Longitudinal speed of sound, lattice parameter b and lattice parameter c across crystals of space group P2/m that contain oxygen

This table holds calculated values of the longitudinal speed of sound, lattice parameter b and lattice parameter c for 7 crystals of space group P2/m that contain oxygen. The calculations were done in the unnamed plane-wave code at the PBE level.

| crystal | longitudinal speed of sound (km/s) | b (Å) | c (Å) |
|---|---|---|---|
| HfSi3O8 | 8.9 | 2.831 | 8.8938 |
| Mg3ZnO4 | 8.1 | 3.024 | 10.0238 |
| SiGeSn2O8 | 7.6 | 3.030 | 9.2015 |
| Mg3CdO4 | 7.2 | 3.108 | 10.3857 |
| SiSn3O8 | 7.2 | 3.123 | 9.4011 |
| GeSn3O8 | 6.8 | 3.168 | 9.4937 |
| Mg3HgO4 | 5.8 | 3.135 | 10.5715 |

HfSi3O8 has the highest longitudinal speed of sound of the table, 8.9 km/s. At the other end is Mg3HgO4, with 5.8 km/s. There is a general tendency for the lattice parameter b to be smaller in crystals whose longitudinal speed of sound is higher.

An exception appears with GeSn3O8 and Mg3HgO4. The lattice parameter b of GeSn3O8 is larger (3.168 Å, against 3.135 Å for Mg3HgO4), even though GeSn3O8 has the higher longitudinal speed of sound (6.8 km/s, against 5.8 km/s). Averaged over the 3 crystals that contain silicon, the longitudinal speed of sound is 7.9 km/s, compared with 7.0 km/s for the remaining crystals. Consider Mg3ZnO4 8.1 km/s, Mg3CdO4 7.2 km/s, Mg3HgO4 5.8 km/s. Here a single element is replaced by the one below it in the same group, and each time the longitudinal speed of sound decreases.